### Calculated density and density of states near the Fermi level of crystals of space group Pm

We calculate the density and density of states near the Fermi level of 8 crystals of space group Pm with PBE, using Quantum ESPRESSO, and collect the results in the table below. Unlike the other columns, the mean atomic mass comes from the chemical formula, not from a calculation.

```
crystal	density (g/cm³)	mean atomic mass (u)	DOS within 0.2 eV of the Fermi level (states/eV per atom)
CoNi3Si4	5.960	43.42	0.292
TiIr3Si3Ge	10.623	97.68	0.486
Ni2Pd4SiGe2	9.260	79.60	0.252
PdPtSiGe	10.450	100.55	0.262
Ti2Ta2CN	10.126	80.61	0.502
CoPdPt2Si4	9.684	83.48	0.280
Pd3IrSi4	8.687	77.98	0.241
CoNiIr2Si4	9.524	76.80	0.303
```

TiIr3Si3Ge has the highest density in the table, 10.623 g/cm³, and CoNi3Si4 has the lowest, 5.960 g/cm³. As the density rises, the mean atomic mass tends to rise too. The tendency breaks for TiIr3Si3Ge and PdPtSiGe. With 10.623 g/cm³ against 10.450 g/cm³, the density of TiIr3Si3Ge is higher, yet its mean atomic mass (97.68 u) is lower than that of PdPtSiGe (100.55 u). The mean density is 8.248 g/cm³ for the 3 crystals that contain nickel and 9.914 g/cm³ for the rest.